Calculated elastic constant C12, entropy at 298 K, density of states near the Fermi level and maximum zone-centre phonon frequency without LO shift of crystals that contain indium

The following values are calculated, not measured: elastic constant C12, entropy at 298 K, density of states near the Fermi level and maximum zone-centre phonon frequency without LO shift for 14 crystals that contain indium, obtained with PBEsol in VASP 6.6.1.

| crystal | structure | C12 (GPa) | entropy at 298 K (J/(K·mol of atoms)) | DOS within 0.2 eV of the Fermi level (states/eV per atom) | max. phonon at Γ, no LO shift (cm⁻¹) |
|---|---|---|---|---|---|
| LiInSn | half-Heusler | 27.5 | 39 | 0.067 | 223.8 |
| Sc3InC | Pm-3m | 42.9 | 26 | 0.152 | 451.2 |
| InNiBi | half-Heusler | 55.6 | 44 | 0.419 | 145.4 |
| Li2InAu | F-43m | 58.2 | 34 | 0.302 | 356.5 |
| In2PN | R3m | 62.8 | 29 | 0.128 | 485.3 |
| Sc3InO | Pm-3m | 63.6 | 27 | 0.636 | 471.0 |
| InB3P4 | P-4m2 | 66.9 | 16 | 0.096 | 728.3 |
| In2Pd | antifluorite | 74.4 | 42 | 0.378 | 154.4 |
| LuInCu2 | Heusler | 84.6 | 41 | 0.329 | 162.2 |
| LiIn2Pt | Heusler | 89.5 | 39 | 0.250 | 306.1 |
| YInAu2 | Heusler | 96.8 | 49 | 0.412 | 152.3 |
| V2In | I4/mmm | 119.2 | 30 | 0.710 | 297.3 |
| InN | rock salt | 125.0 | 24 | 0.009 | 276.8 |
| ZrInNi2 | Heusler | 129.2 | 37 | 0.801 | 202.3 |

The entropy at 298 K and the maximum zone-centre phonon frequency without LO shift broadly move in opposite directions. Crystals with a higher entropy at 298 K mostly have a lower maximum zone-centre phonon frequency without LO shift. Compare Li2InAu with InN. The entropy at 298 K is 34 J/(K·mol of atoms) for Li2InAu and 24 J/(K·mol of atoms) for InN, so it is higher for Li2InAu, yet the maximum zone-centre phonon frequency without LO shift of Li2InAu, 356.5 cm⁻¹, is higher than the 276.8 cm⁻¹ of InN. A comparison of In2PN with Sc3InC also runs against the trend. With 29 J/(K·mol of atoms) against 26 J/(K·mol of atoms), In2PN has the higher entropy at 298 K, but its maximum zone-centre phonon frequency without LO shift of 485.3 cm⁻¹ is higher than that of Sc3InC, which is 451.2 cm⁻¹.